## The formation energy, density and mean nearest-neighbour distance of crystals of space group I4mm

What follows is a table of 12 crystals of space group I4mm with their formation energy, density and mean nearest-neighbour distance, each value calculated with r2SCAN in VASP.

| crystal | formation energy (eV/atom) | density (g/cm³) | mean nearest-neighbour distance (Å) |
|---|---|---|---|
| LaGa3Cu | −0.6140 | 7.2 | 2.585 |
| WSnO5 | −1.8584 | 4.9 | 1.860 |
| GeSn4Te3S2 | −0.2210 | 5.7 | 2.795 |
| Cu2AgAuSn2 | 0.0137 | 10.2 | 2.697 |
| Mg4PbSe2S3 | −1.3332 | 4.3 | 2.588 |
| ZrHfNbN3 | −1.7354 | 9.8 | 2.204 |
| Al3CuRu | −0.4801 | 6.0 | 2.555 |
| LaScZnO4 | −2.8518 | 5.9 | 1.980 |
| Ba2Pd4Bi3As | −0.6232 | 8.8 | 2.832 |
| Ca3HfCrO7 | −3.0943 | 5.0 | 2.047 |
| Cs2InAgClF5 | −2.4521 | 5.0 | 2.390 |
| AlIn6As2P5 | −0.1248 | 5.7 | 2.628 |

The formation energy and the mean nearest-neighbour distance broadly go together here, so that a higher formation energy usually comes with a larger mean nearest-neighbour distance. An example that does not follow the pattern is AlIn6As2P5, whose formation energy of −0.1248 eV/atom exceeds the −0.6232 eV/atom of Ba2Pd4Bi3As, while the mean nearest-neighbour distance of AlIn6As2P5 (2.628 Å) is smaller than that of Ba2Pd4Bi3As (2.832 Å). A further case is WSnO5 set against Ca3HfCrO7. Even though the formation energy of WSnO5 (−1.8584 eV/atom) is higher than that of Ca3HfCrO7 (−3.0943 eV/atom), its mean nearest-neighbour distance is smaller, at 1.860 Å compared with 2.047 Å for Ca3HfCrO7. The mean nearest-neighbour distance ranges from 1.860 Å for WSnO5 up to 2.832 Å for Ba2Pd4Bi3As.

Keep in mind that these calculations say nothing about whether every one of these crystals can be made, and some are known only on paper.